## Calculated lattice parameters a of crystals with the rock-salt structure

Listed in the table are the lattice parameters a of 12 crystals with the rock-salt structure, computed with PBE using the VASP 6.6.1 code. The mean atomic mass was not obtained from the calculations but simply worked out from each formula.

```
crystal	mean atomic mass (u)	a (Å)
SiBi	119	5.87
TaBi	195	5.83
WC	98	4.38
NaH	12	4.83
CaF	30	5.31
NaCl	29	5.69
TaPb	194	5.77
CdS	72	5.50
ZrB	51	4.91
CdI	120	6.56
SnTe	123	6.41
GaSn	94	5.80
```

Crystals with a higher mean atomic mass tend to have a larger lattice parameter a as well, although the trend is not strict. Not every pair follows this pattern. Compare WC and NaCl: WC has the higher mean atomic mass, 98 u to 29 u, and still its lattice parameter a, 4.38 Å, is smaller than the 5.69 Å of NaCl. At one end of the range is CdI, whose lattice parameter a is largest in the table at 6.56 Å, and at the other end is WC, whose lattice parameter a is smallest, at 4.38 Å.